**Computed density of states near the Fermi level and work function for films with (110) faces**

The table lists density of states near the Fermi level and work function for 13 films with (110) faces, all computed with r2SCAN in VASP. All structures had been relaxed with PBE before these runs.

| crystal | crystal structure | film | DOS within 0.2 eV of the Fermi level (states/eV per atom) | work function (eV) |
|---|---|---|---|---|
| MnNi(110) | CsCl type | 6.2 Å | 0.518 | 4.480 |
| MoAsP(110) | Cmc2_1 | 12.4 Å | 0.463 | 5.033 |
| FeCo(110) | CsCl type | 10.0 Å | 0.426 | 4.884 |
| Co2NiIr(110) | Pmmm | 8.4 Å | 1.058 | 5.080 |
| Fe3Ni2(110) | I4/mmm | 5.3 Å | 1.034 | 4.515 |
| Ga2SbN(110) | – | 9 Å, N at the surface | 0.507 | 4.951 |
| CoNiCu(110) | I4mm | 3.5 Å | 0.792 | 4.748 |
| TaVC2(110) | P4/mmm | 6.5 Å | 0.620 | 3.758 |
| AgPb(110) | CsCl type | 7.8 Å | 0.483 | 4.139 |
| Li3Hg(110) | Fm-3m | 6.9 Å | 0.510 | 3.413 |
| K(110) | bcc | 7.5 Å | 0.839 | 2.408 |
| LuAu(110) | CsCl type | 5.0 Å | 0.645 | 3.568 |
| AlFe2N3(110) | – | 9 Å, Al at the surface | 0.310 | 4.624 |

The highest density of states near the Fermi level belongs to Co2NiIr(110) (1.058 states/eV per atom) and the lowest to AlFe2N3(110) (0.310 states/eV per atom). Sorting by the work function does not sort the density of states near the Fermi level in any clear way. Similar work function does not mean similar density of states near the Fermi level: MnNi(110) and Fe3Ni2(110) have 4.480 eV and 4.515 eV, but 0.518 states/eV per atom and 1.034 states/eV per atom.